**Calculated minimum optical phonon frequency and volume per atom of crystals of space group Imm2**

For each of 10 crystals of space group Imm2, the table gives the minimum optical phonon frequency and volume per atom as calculated with MACE-MPA-0 in MACE 0.3.16.

```
crystal      min. optical phonon at Γ (cm⁻¹)  volume per atom (Å³)
HfTi2NbO8                              60.78                 11.72
Ga2In3P5                               61.94                 24.34
ZrHfNbN3                               73.41                 11.67
CaRu2PbO6                              63.21                 12.34
TiTaN2                                138.30                 10.34
Na2Bi2Te3Se                           -87.60                 31.70
HfTi3Si8                              133.54                 14.80
Si4Ge3Sn3                              33.88                 25.21
Cr3MoN2                                94.50                 10.29
AlB2Sb3                                78.79                 21.59
```

The table shows a broad inverse relation between minimum optical phonon frequency and volume per atom: a higher minimum optical phonon frequency usually accompanies a smaller volume per atom. Counter to this, HfTi3Si8 combines a higher minimum optical phonon frequency than ZrHfNbN3 (133.54 cm⁻¹ against 73.41 cm⁻¹) with a larger volume per atom (14.80 Å³ against 11.67 Å³).

The volume per atom is largest for Na2Bi2Te3Se and smallest for Cr3MoN2, at 31.70 Å³ and 10.29 Å³ respectively. Mean volume per atom: 10.77 Å³ for the 3 crystals that contain nitrogen, 20.24 Å³ for the rest.

Phonon frequencies below zero in the table represent imaginary modes. Any such mode shows that the structure in this form is not stable.